### Crystals that contain antimony: elastic constant C12, Young's modulus and effective hole mass

The following table reports calculated elastic constant C12, Young's modulus and effective hole mass for 14 crystals that contain antimony. The calculations were made with PBEsol, and Quantum ESPRESSO was used throughout.

```
crystal	structure	C12 (GPa)	Young's modulus (GPa)	hole mass (mₑ)
Tl3SbSe3	R3m	13.95	23	0.298
Na3Sb	P6_3/mmc	15.35	31	0.186
Sr4Sb2O	I4/mmm	21.10	74	0.262
AlGa2Sb2P	I-4m2	23.06	87	0.112
BaMg2Sb2	P-3m1	23.22	64	0.224
Al2InSbAs2	I-4m2	26.00	80	0.128
LiSbSe2	R-3m	26.94	66	0.693
AlGa2SbP2	I-4m2	28.69	104	0.165
LiSbS2	R-3m	32.51	75	0.856
K2SrSb2O7	I4/mmm	42.60	135	2.118
AlIn4SbP4	I-4	43.18	82	0.147
YNiSb	half-Heusler	48.35	156	0.256
CuSbS2	P3m1	54.08	82	0.399
ZrCoSb	half-Heusler	79.02	217	1.226
```

At the upper end of the range in elastic constant C12 stands ZrCoSb, with 79.02 GPa. At the lower end stands Tl3SbSe3, with 13.95 GPa. The elastic constant C12 generally increases with the Young's modulus. Where the Young's modulus is higher, the elastic constant C12 is for the most part higher too. Compare AlGa2Sb2P and LiSbS2: the Young's modulus is higher for AlGa2Sb2P (87 GPa against 75 GPa), whereas the elastic constant C12 of AlGa2Sb2P is lower (23.06 GPa against 32.51 GPa). This does not follow the tendency.